Maximum zone-centre phonon frequency without LO shift, volume per atom and formation energy of crystals that contain lanthanum

The table lists 18 crystals that contain lanthanum with their maximum zone-centre phonon frequency without LO shift, volume per atom and formation energy. All values were calculated with r2SCAN in the unnamed code.

| crystal | structure | max. phonon at Γ, no LO shift (cm⁻¹) | volume per atom (Å³) | formation energy (eV/atom) |
|---|---|---|---|---|
| LaZnSbSe | P4/nmm | 184.54 | 26.52 | -1.111 |
| LaAu | Cmcm | 121.51 | 27.71 | -0.906 |
| Cs2LiLaBr6 | Fm-3m | 205.47 | 36.27 | -2.226 |
| La2SbClF2 | P4mm | 284.52 | 22.23 | -3.005 |
| LaZnPt2 | P4/mmm | 166.31 | 19.22 | -0.766 |
| La2Sn | P6_3/mmc | 129.41 | 32.23 | -0.695 |
| LaAl2 | cubic Laves | 313.52 | 22.41 | -0.547 |
| La4Se3S | Pm-3m | 210.79 | 27.76 | -2.295 |
| LaSO | Cmce | 502.85 | 19.56 | -2.916 |
| LaRh3Si2 | P6/mmm | 393.56 | 16.60 | -1.078 |
| LaScO3 | P3m1 | 582.94 | 13.89 | -3.602 |
| LaAl3Au | I4mm | 342.85 | 20.85 | -0.726 |
| LaAl3Pd | I4mm | 318.49 | 20.45 | -0.755 |
| LaCu2 | P6/mmm | 181.70 | 20.62 | -0.200 |
| La4N3F3 | P2/m | 554.71 | 17.73 | -2.618 |
| LaIr3Si2 | P6/mmm | 425.66 | 16.80 | -1.009 |
| LaH2 | fluorite | 961.34 | 15.16 | -0.739 |
| La2Al2InSb | Imm2 | 334.25 | 27.17 | -0.688 |

The highest maximum zone-centre phonon frequency without LO shift belongs to LaH2, with 961.34 cm⁻¹. The lowest maximum zone-centre phonon frequency without LO shift belongs to LaAu, with 121.51 cm⁻¹. Here volume per atom and maximum zone-centre phonon frequency without LO shift mostly move in opposite directions. A larger volume per atom usually comes with a lower maximum zone-centre phonon frequency without LO shift. Compare La2Al2InSb and LaZnPt2. La2Al2InSb has the larger volume per atom, 27.17 Å³ against 19.22 Å³. But its maximum zone-centre phonon frequency without LO shift, 334.25 cm⁻¹, is higher than the 166.31 cm⁻¹ of LaZnPt2. With 19.22 Å³ and 19.56 Å³, LaZnPt2 and LaSO are nearly level in volume per atom. In maximum zone-centre phonon frequency without LO shift they differ clearly: 166.31 cm⁻¹ against 502.85 cm⁻¹.